Below are 8 crystals of two elements with their density of states near the Fermi level and Fermi velocity. The values come from calculations with WC, run in PySCF. All calculations start from structures relaxed with PBEsol. The mean atomic mass was not calculated with the other values. It is taken from the formula.

| crystal | structure | mean atomic mass (u) | DOS within 0.2 eV of the Fermi level (states/eV per atom) | mean Fermi velocity (×10⁵ m/s) |
|---|---|---|---|---|
| LaI | NiAs type | 132.91 | 0.4 | 4.362 |
| TaNb2 | I4/mmm | 122.25 | 1.3 | 4.997 |
| PtSi | CsCl type | 111.58 | 0.3 | 9.775 |
| Ru3Si | Fm-3m | 82.82 | 1.3 | 2.460 |
| PdSi | CsCl type | 67.25 | 0.3 | 9.678 |
| YSc | WC type | 66.93 | 1.9 | 2.651 |
| FeCo | R-3m | 57.39 | 1.0 | 3.028 |
| NiSi | CsCl type | 43.39 | 0.3 | 7.050 |

The density of states near the Fermi level and the Fermi velocity tend to run opposite. A higher density of states near the Fermi level usually comes with a lower Fermi velocity. TaNb2 and FeCo go against this. The density of states near the Fermi level of TaNb2 is higher, 1.3 states/eV per atom against 1.0 states/eV per atom. Yet its Fermi velocity is higher, 4.997 ×10⁵ m/s against 3.028 ×10⁵ m/s. The table can be split by whether the crystals contain silicon. The 4 that do have a mean density of states near the Fermi level of 0.6 states/eV per atom. The others have a mean of 1.1 states/eV per atom.